The table lists the change in volume per atom and gap between filled and empty levels of 13 point defects in crystals that contain bromine, calculated with PBE in the unnamed code.

```
crystal      crystal structure                                                                defect  change in volume (%)  gap between filled and empty levels (eV)
Cs2Rb2BrCl3               Pmm2                     16.7% Te, +0.8% biaxial strain in the (100) plane                  2.52                                      0.00
Cs2BrCl                   R-3m                                             I-doped, cell of 28 atoms                  1.41                                      4.18
SrHgPBr                   Pmm2                                            Sb-doped, cell of 32 atoms                  1.22                                      0.67
SrHBr                   P4/nmm                                            Te-doped, cell of 48 atoms                  1.17                                      0.44
NaLiBrCl                   R3m  Se-doped, −1.5% biaxial strain in the (0001) plane, cell of 28 atoms                  0.88                                      0.00
Cs2SnI3Br3                Fmm2                                            Se-doped, cell of 36 atoms                  0.57                                      0.36
Pb2BrClF2                 P4mm                                             S-doped, cell of 24 atoms                  0.21                                      0.53
CsKPtBr3Cl3                R3m                                            Na-doped, cell of 36 atoms                  0.16                                      1.58
Ag4Br3Cl                 Pm-3m                                            Zn-doped, cell of 32 atoms                 -0.08                                      0.00
Ag3Br2Cl                 P-3m1                                            Zn-doped, cell of 24 atoms                 -0.27                                      0.00
K2PdBr4                 P4/mmm                                            Cl-doped, cell of 28 atoms                 -0.86                                      1.21
KBa2AsBr2                P-6m2                                            Sr-doped, cell of 24 atoms                 -1.30                                      1.06
AuBr                      Fddd                          25% S, +2% biaxial strain in the (110) plane                 -2.85                                      0.00
```

The change in volume per atom ranges from -2.85 % for AuBr with 25% S to 2.52 % for Cs2Rb2BrCl3 with 16.7% Te. In this table, no clear link between the gap between filled and empty levels and the change in volume per atom can be seen. Averaged over the 4 crystals that contain caesium, the change in volume per atom is 1.17 %, compared with -0.21 % for the rest.